Calculated values of ionisation energy, band gap and surface energy relative to the bulk and H2 follow for 6 films that contain silicon. Method: PBE. Program: Quantum ESPRESSO.

| crystal | crystal structure | film | ionisation energy (eV) | band gap (eV) | surface energy against bulk and H2 (J/m²) |
|---|---|---|---|---|---|
| SiGeSn2(110) | C2/m | 18.3 Å, H-capped | 4.538 | 0.30 | 0.415 |
| SiGe(100) | Pmna | 7.9 Å, H-capped | 4.631 | 1.17 | 0.183 |
| Si3Ge(010) | Imm2 | 6.4 Å, H-capped | 4.690 | 0.90 | 0.173 |
| Si3Sn(11-20) | R3m | 8.1 Å, H-capped | 4.701 | 1.17 | 0.098 |
| SiSn(100) | Pmm2 | 6.4 Å, H-capped | 4.717 | 1.32 | 0.230 |
| SiC(110) | zinc blende | 10.8 Å, H-capped | 5.090 | 1.83 | -0.113 |

- SiC(110) has the highest ionisation energy in the table, at 5.090 eV, and SiGeSn2(110) the lowest, at 4.538 eV.
- The ionisation energy and the band gap broadly rise together in this table.
- Si3Ge(010) goes against this. Its ionisation energy is higher than that of SiGe(100) (4.690 eV against 4.631 eV), yet its band gap is smaller (0.90 eV against 1.17 eV).
- Mean ionisation energy: 4.620 eV for the 3 crystals that contain germanium, 4.836 eV for the rest.